In VASP, we ran PBE calculations on 10 point defects in crystals that contain oxygen. The table holds the resulting defect formation energy and gap between filled and empty levels.

```
crystal     crystal structure                                                                     defect  defect formation energy (eV)  gap between filled and empty levels (eV)
La2O3                   P-3m1  Li interstitial, +1% biaxial strain in the (0001) plane, cell of 31 atoms                          1.56                                      0.00
BiSbAs2O10                P-1                                        Sb-on-As antisite, cell of 28 atoms                          0.52                                      1.06
Al3GaO6                    R3                                 Al vacancy (site 3 of 3), cell of 69 atoms                         11.72                                      0.00
Hf2TiVO8                 P2/m                                         V-on-Hf antisite, cell of 24 atoms                          3.62                                      0.07
SiO2                   P6_322                                          Li interstitial, cell of 37 atoms                          1.72                                      0.00
ZnGa2O4                spinel                                               Ga vacancy, cell of 27 atoms                          8.61                                      0.00
ZnO                       R3m   Li interstitial, +1% biaxial strain in the (111) plane, cell of 33 atoms                         -0.58                                      0.00
HfTiSi2O8               I-4m2                          Ti-on-Si antisite (site 2 of 2), cell of 36 atoms                          0.48                                      2.52
Li2TiWO6                   R3                                                W vacancy, cell of 39 atoms                         12.29                                      0.39
ScGa3O6                    Cm                        O vacancy (next to 2 Ga and 1 Sc), cell of 29 atoms                          4.65                                      1.66
```

If you sort the crystals by defect formation energy, the gap between filled and empty levels column shows no clear pattern. Each defect is neutral. Atoms added or removed are exchanged with the pure elements, and the energies are given on that basis.